Table of crystals that contain barium with band gap, density and mean nearest-neighbour distance

This table covers 8 crystals that contain barium. It shows the band gap, density and mean nearest-neighbour distance of each. The values were computed with HSE06, using the unnamed code.

\begin{tabular}{lrrrr}
\hline
crystal & structure & band gap (eV) & density (g/cm³) & mean nearest-neighbour distance (Å) \\
\hline
Ba2Na4SrCaBi4 & C2/m & 0.5 & 5.4 & 3.2317 \\
BaAgP & P6\_3/mmc & 0.8 & 5.8 & 2.8777 \\
BaMg2As2 & P-3m1 & 1.7 & 4.1 & 2.8335 \\
BaS3 & P-42\_1m & 2.5 & 3.9 & 2.3572 \\
Ba2LaTaO6 & C2/m & 5.1 & 7.1 & 2.1756 \\
Ba3HfTi2O9 & P-3m1 & 3.7 & 7.0 & 2.1559 \\
Ba2Sc3GaO8 & P3 & 4.8 & 3.9 & 2.0112 \\
BaNiF6 & R-3m & 4.2 & 4.7 & 1.9001 \\
\hline
\end{tabular}

Ba2Na4SrCaBi4 has the largest mean nearest-neighbour distance in the table, at 3.2317 Å. BaNiF6 has the smallest, at 1.9001 Å. The band gap mostly falls as the mean nearest-neighbour distance grows. A few crystals may break this pattern. An exception: Ba2LaTaO6 has a mean nearest-neighbour distance of 2.1756 Å, above the 1.9001 Å of BaNiF6. Its band gap, 5.1 eV, is larger than the 4.2 eV of BaNiF6.

These results do not tell us whether every crystal here can be made. Some of them exist only on paper.